Results for crystals of space group I-4: band gaps

I computed the band gaps for 18 crystals of space group I-4 with LDA, using SIESTA, and collect the results in the following table. I took the crystal structures from earlier relaxations with r2SCAN. I obtained the mean atomic mass from the formula of each crystal, not from the calculations.

```
crystal	mean atomic mass (u)	band gap (eV)
BaSrZrSnO6	53.09	3.83
BaCaZrHfO6	54.31	3.73
Cu2ZnSnSe4	78.38	0.00
MgCdSi2P4	39.60	1.39
MgAg2SnSe4	84.33	0.22
CaCu2GeTe4	93.77	0.00
AlInCuAuTe4	114.09	0.19
ZnAlGaS4	41.48	2.88
MgCu2GeTe4	91.80	0.00
ZnCu2GeTe4	96.94	0.00
NaIn2AgSe4	84.55	0.57
AlGaIn2N4	47.80	1.13
MgHgPb2As4	117.37	0.00
In2CuAuTe4	125.07	0.00
ZnCu2GeSe4	72.62	0.00
ZnAlGaO4	32.30	2.64
GaCuHg2S4	82.84	0.00
Ga2CdSe4	81.11	1.35
```

The 3 crystals that contain oxygen have a mean band gap of 3.40 eV. For the others the mean is 0.52 eV. In most cases, the crystal with the higher mean atomic mass has the smaller band gap. Not every pair follows this. For NaIn2AgSe4 the mean atomic mass is 84.55 u and for ZnCu2GeSe4 it is 72.62 u, so NaIn2AgSe4 has the higher mean atomic mass, yet the band gap of NaIn2AgSe4, 0.57 eV, is larger than that of ZnCu2GeSe4, 0.00 eV. Measured band gaps are usually larger than those calculated with LDA.